### Results for films that contain sulfur: surface energy and mean nearest-neighbour distance

This table lists the surface energy and mean nearest-neighbour distance of 8 films that contain sulfur, as calculated with PET-MAD-S 1.6 in UPET 0.3.1.

```
crystal          crystal structure    film  surface energy (J/m²)  mean nearest-neighbour distance (Å)
Pb5Te2S3(11-20)               R-3m   8.6 Å                    0.2                               2.8043
MgCd3Se2S2(010)                 Cm   6.3 Å                    0.5                               2.4820
AgPbAsS3(001)               P2_1/c   7.2 Å                    0.3                               2.4154
Cd6TeS5(100)                    C2  12.6 Å                    0.5                               2.5240
PbS(001)                 rock salt   9.0 Å                    0.3                               2.8927
AlGaS3(010)                     Cm   5.4 Å                    0.3                               2.2279
NaS(10-10)                   P-62m   4.4 Å                    0.5                               2.4214
BaTiS4(001)                   C2/c  11.1 Å                    0.3                               2.3179
```

Across the table, knowing the surface energy of a crystal says little about its mean nearest-neighbour distance.